The table below lists the band gaps of 12 crystals of space group Cm, calculated with PBE in CP2K 2026.2. All calculations start from geometries relaxed with PBEsol. The mean atomic mass is not a product of the calculations. It is fixed by the chemical formula.

| crystal | mean atomic mass (u) | band gap (eV) |
|---|---|---|
| Cd4Te2SeS | 102.0 | 0.2 |
| Ni2Pt2SiGe | 101.4 | 0.0 |
| HfW3Si6Ge2 | 87.0 | 0.0 |
| In7As3P4 | 82.3 | 0.2 |
| Ni7PtSiGe7 | 71.4 | 0.0 |
| Si7Sn5 | 65.8 | 0.3 |
| AlGa5As2P4 | 54.1 | 1.3 |
| HfTiN2O | 54.1 | 1.6 |
| SrHfNb2O8 | 48.3 | 2.9 |
| HfSi2GeSn2N8 | 46.9 | 1.2 |
| YSc2AlN4 | 32.7 | 0.3 |
| AlInBN3 | 32.4 | 1.8 |

YSc2AlN4 and AlInBN3 have nearly the same mean atomic mass (32.7 u and 32.4 u) but clearly different values of the band gap (0.3 eV and 1.8 eV). The mean atomic mass and the band gap tend to move in opposite directions: where the mean atomic mass is higher, the band gap is mostly smaller. The tendency does not hold for HfTiN2O and YSc2AlN4. Although the mean atomic mass of HfTiN2O is higher (54.1 u, compared with 32.7 u), its band gap of 1.6 eV is larger than the 0.3 eV of YSc2AlN4. Likewise, Cd4Te2SeS does not follow the tendency when set beside Ni7PtSiGe7. Its mean atomic mass is higher (102.0 u against 71.4 u for Ni7PtSiGe7), and yet its band gap (0.2 eV) is larger than that of Ni7PtSiGe7 (0.0 eV). Taking the 4 crystals that contain hafnium as a group gives a mean band gap of 1.4 eV, compared with 0.5 eV for the rest of the table. It is known that PBE tends to give band gaps below the measured values. These results do not indicate whether every crystal listed can be prepared, and some are purely hypothetical.